### Mean nearest-neighbour distance and bulk modulus of crystals of space group Fm-3m that contain bismuth

This table gives mean nearest-neighbour distance and bulk modulus for 6 crystals of space group Fm-3m that contain bismuth. They were computed in Quantum ESPRESSO 7.5 at the PBEsol level.

<table>
<tr><th>crystal</th><th>mean nearest-neighbour distance (Å)</th><th>bulk modulus (GPa)</th></tr>
<tr><td>Sr6BiSbN2</td><td>2.79</td><td>49</td></tr>
<tr><td>Li3Bi</td><td>2.88</td><td>30</td></tr>
<tr><td>K3Bi</td><td>3.70</td><td>13</td></tr>
<tr><td>Cs3Bi</td><td>3.97</td><td>10</td></tr>
<tr><td>Sr2GaBiO6</td><td>2.15</td><td>141</td></tr>
<tr><td>Na3Bi</td><td>3.29</td><td>21</td></tr>
</table>

Cs3Bi has the largest mean nearest-neighbour distance, 3.97 Å, while Sr2GaBiO6 has the smallest, 2.15 Å. The sequence of crystals by bulk modulus runs exactly opposite to their sequence by mean nearest-neighbour distance. Replacing one element with the next heavier one of its group raises the mean nearest-neighbour distance each time: Li3Bi 2.88 Å, Na3Bi 3.29 Å, K3Bi 3.70 Å.